## Reading a table of Young's modulus and bulk modulus for crystals of space group Pmm2

We calculated the Young's modulus and bulk modulus of 19 crystals of space group Pmm2 with PET-OMat-S, running the calculations in UPET. The table gathers the results. One column needs no calculation at all: the mean atomic mass comes straight from the formula.

```
crystal      mean atomic mass (u)  Young's modulus (GPa)  bulk modulus (GPa)
TiTaPb2O6                      74                  188.5                 150
MnFePdPt                      103                  183.8                 157
AlGaIn2As3P                    73                   81.2                  57
V3Cr3Ga2                       56                  183.2                 163
TiAlNi6                        53                  176.2                 182
MgMnSeS                        48                   43.4                  51
InNi6Bi                        84                  108.8                 139
Co4Ni2Cu5Pt                    72                  166.2                 177
Ge7Pb                          89                   78.1                  50
Zn3HgSe2S2                     77                   65.8                  57
Hf3Ta5N8                       97                  419.4                 318
GaInSbAs                       95                   63.9                  45
GaCuAg5Sn                      99                   44.5                  79
Fe2Co2Ni3Pd                    64                  203.6                 108
SrCdPCl                        67                   37.4                  33
Nb3Co2NiRu6                    88                  279.5                 239
MnFe2Co8Pt                     69                  198.8                 141
Ga3InSbN3                      61                  135.0                  99
FeAg3                          95                   89.4                  97
```

The highest bulk modulus belongs to Hf3Ta5N8 (318 GPa), the lowest to SrCdPCl (33 GPa). In this table, Young's modulus and bulk modulus tend to move in the same direction, with a higher Young's modulus in most cases pairing with a higher bulk modulus. The trend breaks for Fe2Co2Ni3Pd and Co4Ni2Cu5Pt: Fe2Co2Ni3Pd has a higher Young's modulus (203.6 GPa, against 166.2 GPa for Co4Ni2Cu5Pt), but the bulk modulus of Fe2Co2Ni3Pd is lower, at 108 GPa against 177 GPa. Judging by Young's modulus alone, you might expect the trend to hold for MnFe2Co8Pt and TiAlNi6, since MnFe2Co8Pt has the higher Young's modulus (198.8 GPa against 176.2 GPa). It does not hold here either: the bulk modulus of MnFe2Co8Pt, 141 GPa, is lower than the 182 GPa found for TiAlNi6.